The following 6 crystals of the CdI2 type were calculated with LDA, using FLEUR MaX-R8.1. For each crystal the table shows the degree of spin polarisation near the Fermi level, density of states near the Fermi level and net spin moment per atom. Structural relaxation was done beforehand with rev-vdW-DF2.

| crystal | degree of spin polarisation (%) | DOS within 0.2 eV of the Fermi level (states/eV per atom) | net moment per atom (μB) |
|---|---|---|---|
| CoO2 | 37.40 | 0.91 | 0.2 |
| CrSe2 | 76.66 | 0.64 | 0.7 |
| CoI2 | 86.79 | 0.91 | 0.3 |
| FeBr2 | 100.00 | 1.03 | 1.3 |
| CrS2 | 78.74 | 0.79 | 0.7 |
| FeI2 | 94.97 | 1.30 | 1.3 |

The density of states near the Fermi level and the degree of spin polarisation near the Fermi level tend to go together in this table: a higher density of states near the Fermi level usually comes with a higher degree of spin polarisation near the Fermi level. Compare CoO2 with CrS2. Although CoO2 has the higher density of states near the Fermi level (0.91 states/eV per atom versus 0.79 states/eV per atom), its degree of spin polarisation near the Fermi level of 37.40 % is lower than the 78.74 % of CrS2. Of all the crystals listed, FeI2 has the highest density of states near the Fermi level, at 1.30 states/eV per atom. The lowest value belongs to CrSe2, at 0.64 states/eV per atom.